Crystals of space group Pm and their calculated minimum direct gap and volume per atom

The following table contains minimum direct gap and volume per atom for 12 crystals of space group Pm. The values were calculated with Quantum ESPRESSO 7.5 at the PBE level.

```
crystal     minimum direct gap (eV)  volume per atom (Å³)
BaTiSO2                       1.806                 18.55
GaAl3N4                       3.400                 10.94
Al7InN8                       2.547                 11.24
AlIn2AsN4                     0.552                 14.65
BeCd2HgSe4                    0.436                 26.37
Nb3Ga3N8                      2.016                 14.34
Al7GaN8                       3.694                 10.77
Ge5SnN8                       1.319                 13.43
YGa3N4                        1.460                 13.30
AlGaB2N4                      4.010                  8.56
Zn5Cd3O8                      0.211                 13.89
BaTiO3                        2.932                 13.41
```

The largest minimum direct gap in the table is found for AlGaB2N4 (4.010 eV), the smallest for Zn5Cd3O8 (0.211 eV). Where the minimum direct gap is larger, the volume per atom is, as a rule, smaller. Against this trend, the volume per atom of BaTiSO2 (18.55 Å³) is larger than that of Zn5Cd3O8 (13.89 Å³), even though the minimum direct gap of BaTiSO2 (1.806 eV) is larger than that of Zn5Cd3O8 (0.211 eV). Averaged over the 5 crystals that contain gallium, the minimum direct gap is 2.916 eV. For the other crystals the average is 1.400 eV.